Crystals of space group Fm-3m: calculated shear modulus, volume per atom, elastic constant C11 and elastic constant C44

The shear modulus, volume per atom, elastic constant C11 and elastic constant C44 of 10 crystals of space group Fm-3m are listed below. They were computed with VASP, using r2SCAN.

| crystal | shear modulus (GPa) | volume per atom (Å³) | C11 (GPa) | C44 (GPa) |
|---|---|---|---|---|
| Cs2HfI6 | 6 | 45.601 | 15.26 | 7.4 |
| Rb2WI6 | 6 | 40.896 | 17.34 | 8.3 |
| Cs2PtF6 | 8 | 20.329 | 28.02 | 7.9 |
| Li3Ge | 25 | 14.988 | 48.15 | 45.8 |
| Ca6AuSiN2 | 39 | 22.230 | 113.28 | 38.9 |
| Ba2MnTeO6 | 69 | 13.881 | 199.02 | 84.8 |
| NbAlPb2O6 | 99 | 12.073 | 294.73 | 115.7 |
| CaNb2O6 | 103 | 13.923 | 451.80 | 67.8 |
| Ba2HfTiO6 | 112 | 13.560 | 325.90 | 113.4 |
| BaGe2PbO6 | 120 | 11.706 | 284.01 | 158.3 |

The volume per atom of Cs2HfI6 is 45.601 Å³, the largest in the table. The volume per atom of BaGe2PbO6 is 11.706 Å³, the smallest. As a tendency, the volume per atom is smaller in crystals whose elastic constant C44 is higher. This does not hold for every pair. Compare Rb2WI6 with Cs2PtF6. The elastic constant C44 is higher for Rb2WI6 (8.3 GPa) than for Cs2PtF6 (7.9 GPa). Still, the volume per atom of Rb2WI6 is larger, at 40.896 Å³ against 20.329 Å³. The 5 crystals that contain oxygen have a mean volume per atom of 13.029 Å³. For the others, the mean is 28.809 Å³.